Calculated gap between filled and empty levels and maximum atomic spin moment of point defects in crystals that contain iron

For 10 point defects in crystals that contain iron, the table shows gap between filled and empty levels and maximum atomic spin moment. These are results of PBE calculations run in VASP.

| crystal | crystal structure | defect | gap between filled and empty levels (eV) | max. spin moment of an atom (μB) |
|---|---|---|---|---|
| TaFeO4 | P2_1/c | O interstitial, cell of 37 atoms | 0.580 | 3.793 |
| NaFeO2 | C2/m | Cd-doped, cell of 32 atoms | 0.000 | 3.812 |
| FeH4Cl2O2 | C2/m | 25% N | 0.169 | 3.755 |
| MnFe2O4 | I4_1/amd | Sn-doped, cell of 28 atoms | 0.000 | 3.925 |
| FePCl | Pmn2_1 | 12.5% S | 0.317 | 0.593 |
| BiFeO3 | R3c | O interstitial, cell of 31 atoms | 0.873 | 3.690 |
| FeS2 | Pnnm | Br-doped, +2% biaxial strain in the (001) plane, cell of 24 atoms | 0.000 | 0.210 |
| AlFe2BiO6 | R3 | Pb-doped, cell of 40 atoms | 0.255 | 3.723 |
| Cr3FeO6 | R3 | Fe interstitial, cell of 41 atoms | 0.000 | 3.580 |
| BaFe2S4 | I4/m | Fe interstitial, cell of 29 atoms | 0.120 | 2.662 |

In this set, the gap between filled and empty levels does not follow the maximum atomic spin moment in any clear way.